# Crystals of space group P3m1 that contain silver: density and volume per atom

The table lists the density and volume per atom of 11 crystals of space group P3m1 that contain silver, as calculated with PET-MAD-S 1.6 in UPET. No calculation is required for the mean atomic mass, which is determined by the formula.

```
crystal,density (g/cm³),mean atomic mass (u),volume per atom (Å³)
ZnAg2SiH8,3.213,26.4,13.665
ZnAg2GeH8,3.671,30.2,13.640
ZnAg2SnH8,3.907,34.0,14.447
InAgAsCl,4.933,83.3,28.030
AlCuAg,7.405,66.1,14.829
AlCuAg2,8.250,76.6,15.411
AgPdSnSb,8.508,113.7,22.190
CuAg2Sn,9.155,99.5,18.048
InCuAg2,9.227,98.5,17.730
Cu2AgAu,12.115,108.0,14.800
CuAgRhIr,13.546,116.6,14.298
```

The density ranges from 3.213 g/cm³ for ZnAg2SiH8 to 13.546 g/cm³ for CuAgRhIr. Where the density is higher, the mean atomic mass is, as a rule, higher too. This tendency is not followed by InCuAg2 and AgPdSnSb. Although InCuAg2 has the higher density (9.227 g/cm³ against 8.508 g/cm³), its mean atomic mass is lower (98.5 u against 113.7 u). Although the atoms of AgPdSnSb are heavier on average than those of InCuAg2, the density of AgPdSnSb is lower. More room is taken up per atom in AgPdSnSb, 22.190 Å³ compared with 17.730 Å³, and density is the mean atomic mass divided by the volume per atom. For the 3 crystals that contain zinc, the density averages 3.597 g/cm³, whereas the remaining crystals average 9.142 g/cm³. Such calculations give no indication of whether every one of these crystals can be made, and some of them exist only on paper.